For 8 crystals of space group Imm2, the table gives formation energy and volume per atom as calculated with PBEsol in VASP. The mean atomic mass needs no calculation of the crystal, since the formula fixes it.

<table>
<tr><th>crystal</th><th>formation energy (eV/atom)</th><th>volume per atom (Å³)</th><th>mean atomic mass (u)</th></tr>
<tr><td>Sb2As2Te4SeS</td><td>0.0508</td><td>26.2</td><td>101.5</td></tr>
<tr><td>Ga2In3As3P2</td><td>−0.2343</td><td>24.7</td><td>77.1</td></tr>
<tr><td>La2InSi2Pb</td><td>−0.4435</td><td>26.0</td><td>109.3</td></tr>
<tr><td>Li2SiTe3</td><td>−0.4741</td><td>28.7</td><td>70.8</td></tr>
<tr><td>Nb5V2C3N4</td><td>−0.9265</td><td>10.2</td><td>47.0</td></tr>
<tr><td>CrW2TeO12</td><td>−1.6339</td><td>13.3</td><td>46.2</td></tr>
<tr><td>TiNbIr2O8</td><td>−1.9148</td><td>10.9</td><td>54.4</td></tr>
<tr><td>ZrHf2SiO8</td><td>−3.2900</td><td>11.3</td><td>50.4</td></tr>
</table>

At the top of the range, Li2SiTe3 reaches a volume per atom of 28.7 Å³. At the bottom stands Nb5V2C3N4 with 10.2 Å³. As a rule, a larger volume per atom goes with a higher formation energy in this table.

Li2SiTe3 runs against this: its volume per atom is larger than that of Ga2In3As3P2 (28.7 Å³ against 24.7 Å³), yet its formation energy, −0.4741 eV/atom, is lower than the −0.2343 eV/atom of Ga2In3As3P2. ZrHf2SiO8 and Nb5V2C3N4 also go against the tendency. The volume per atom of ZrHf2SiO8 is larger, 11.3 Å³ compared with 10.2 Å³, but the formation energy of ZrHf2SiO8 is lower, −3.2900 eV/atom compared with −0.9265 eV/atom. On average, the volume per atom is 11.8 Å³ for the 3 crystals that contain oxygen and 23.2 Å³ for the others.